## Defect formation energy and maximum shift of a host atom of point defects in crystals that contain titanium

I ran LDA calculations in CP2K for 11 point defects in crystals that contain titanium, and the table collects the resulting defect formation energy and maximum shift of a host atom.

| crystal | crystal structure | defect | defect formation energy (eV) | max. shift of a host atom (Å) |
|---|---|---|---|---|
| Ti2SeS3 | P3m1 | Se vacancy, cell of 23 atoms | 1.1 | 0.77 |
| ZrTiO4 | Pmc2_1 | O vacancy (next to 1 Ti and 2 Zr), cell of 23 atoms | 6.1 | 0.63 |
| Ti2SnPb3O9 | Cm | O vacancy (site 2 of 6), cell of 44 atoms | 3.4 | 0.57 |
| TiSnSeS3 | P3m1 | Se vacancy, cell of 23 atoms | 1.1 | 0.46 |
| TiS2 | CdI2 type | S vacancy, +3% biaxial strain in the (0001) plane, cell of 26 atoms | 2.1 | 0.33 |
| TiNiSi2 | P4/mmm | Ni vacancy, cell of 31 atoms | 1.0 | 0.31 |
| TiSnSe4 | P-3m1 | Se vacancy (next to 3 Ti), cell of 23 atoms | 2.4 | 0.28 |
| TiGe2SnO8 | Cmmm | O vacancy (next to 2 Ge and 1 Ti), cell of 23 atoms | 4.9 | 0.14 |
| TiSnS4 | P3m1 | S-on-Sn antisite, cell of 24 atoms | 1.8 | 0.13 |
| TiSn2Se6 | P-3m1 | Sn-on-Ti antisite, cell of 36 atoms | 2.5 | 0.13 |
| Ti5Ge3 | P6_3/mcm | H interstitial, cell of 33 atoms | -0.9 | 0.01 |

Comparing the defect formation energy with the maximum shift of a host atom across the table, no obvious trend shows up. At the top end of the maximum shift of a host atom column sits the Se vacancy in Ti2SeS3 with 0.77 Å. At the bottom end sits the H interstitial in Ti5Ge3 with 0.01 Å. Atoms are exchanged with the pure elements in these defect energies, and all defects are neutral.